# Ionisation energy, electron affinity and band gap for films that contain mercury

The table lists the ionisation energy, electron affinity and band gap of 6 films that contain mercury, calculated with PBE0@PBE in GPAW. The geometries used here were relaxed with r2SCAN in a separate step.

| crystal | crystal structure | film | ionisation energy (eV) | electron affinity (eV) | band gap (eV) |
|---|---|---|---|---|---|
| Cd2HgS3(11-20) | P3m1 | 8.3 Å | 6.9 | 4.00 | 2.9 |
| Cd2HgTe2S(010) | Imm2 | 6.7 Å | 6.0 | 3.62 | 2.4 |
| Cd5HgS6(010) | Cm | 18.9 Å | 6.9 | 4.22 | 2.6 |
| K4HgP2(11-20) | R-3m | 8.4 Å | 3.6 | 2.01 | 1.6 |
| KHgS(001) | C2/m | 21.3 Å | 3.8 | 1.49 | 2.4 |
| HgP4(010) | P2_1/c | 15.6 Å | 5.6 | 3.86 | 1.7 |

The band gap and the ionisation energy tend to rise together: where the band gap is larger, the ionisation energy is usually higher. Compare KHgS(001) and HgP4(010): the band gap of KHgS(001) is larger (2.4 eV against 1.7 eV), while its ionisation energy of 3.8 eV is lower than the 5.6 eV of HgP4(010). Cd2HgS3(11-20) has the largest band gap, at 2.9 eV. K4HgP2(11-20) has the smallest, at 1.6 eV.